Crystals of three elements and their net spin moment per atom, density of states near the Fermi level and degree of spin polarisation near the Fermi level

The table below lists net spin moment per atom, density of states near the Fermi level and degree of spin polarisation near the Fermi level for 14 crystals of three elements. All values were calculated with PBEsol in VASP. Before these calculations, the structures were relaxed with PBE.

```
crystal            net moment per atom (μB)  DOS within 0.2 eV of the Fermi level (states/eV per atom)  degree of spin polarisation (%)
TiFeO3 (Cmcm)                          0.80                                                       0.45                            99.61
CoNiPt2 (Pmmm)                         0.84                                                       1.20                            55.37
Fe2Co3Ni3 (R-3m)                       1.54                                                       1.48                            78.50
FeNiB2 (I-4m2)                         0.25                                                       0.62                            44.70
VCrO3 (R3c)                            0.20                                                       0.51                           100.00
ScTi4Ta (F-43m)                        1.05                                                       1.68                             0.19
MnNi4Cu3 (I4/mmm)                      0.58                                                       0.96                            23.21
Na2NiO6 (R-3)                          0.12                                                       0.47                            24.16
ScCo4Si (P-6m2)                        0.67                                                       1.20                            59.56
CoNiPt (Imm2)                          0.94                                                       1.00                            62.69
TiAl2Co (I4/mmm)                       0.33                                                       0.82                            65.42
TiNbO4 (I-4m2)                         0.11                                                       0.60                            69.14
Fe2CoAg (Pmmm)                         1.75                                                       0.77                            58.94
FeMoAs2 (Pmn2_1)                       0.50                                                       0.62                            58.48
```

The density of states near the Fermi level of ScTi4Ta is the highest here, 1.68 states/eV per atom. The density of states near the Fermi level of TiFeO3 is the lowest, 0.45 states/eV per atom. Crystals with a larger net spin moment per atom mostly have a higher density of states near the Fermi level as well. It is a tendency, not a strict rule.

Compare TiFeO3 with FeNiB2. TiFeO3 has the larger net spin moment per atom of the two, 0.80 μB against 0.25 μB. Its density of states near the Fermi level is still lower, 0.45 states/eV per atom against 0.62 states/eV per atom. Fe2CoAg and ScCo4Si also go against the tendency. With 1.75 μB against 0.67 μB, Fe2CoAg has the larger net spin moment per atom. Its density of states near the Fermi level of 0.77 states/eV per atom is still lower than the 1.20 states/eV per atom of ScCo4Si.